Using VASP and PBE, we calculated the bulk modulus, Fermi velocity and band gap of 13 crystals that contain hydrogen, and the table that follows lists them for each crystal.

```
crystal          bulk modulus (GPa)  mean Fermi velocity (×10⁵ m/s)  band gap (eV)
ErH2 (fluorite)                63.3                           0.503            0.0
LuH2 (fluorite)                93.2                           7.150            0.0
CrH2 (fluorite)               170.9                           3.297            0.0
SnH2 (fluorite)                38.4                           9.527            0.0
MoH2 (fluorite)               209.6                           5.583            0.0
CoH (rock salt)               209.7                           3.470            0.0
VMoH (Cm)                     217.2                           5.318            0.0
TiCrH (Amm2)                  165.6                           3.260            0.0
HfH2 (I4/mmm)                 147.8                           4.784            0.0
VH2 (fluorite)                175.6                           3.368            0.0
LaH2 (fluorite)                62.7                           4.976            0.0
NiH (rock salt)               197.6                           4.073            0.0
NbH2 (fluorite)               179.6                           5.378            0.0
```

The bulk modulus ranges from 38.4 GPa for SnH2 up to 217.2 GPa for VMoH. The bulk modulus and the Fermi velocity do not appear to be related in any clear way for these crystals. In bulk modulus, ErH2 and LaH2 hardly differ (63.3 GPa against 62.7 GPa). In Fermi velocity, however, they do: 0.503 ×10⁵ m/s for ErH2, 4.976 ×10⁵ m/s for LaH2.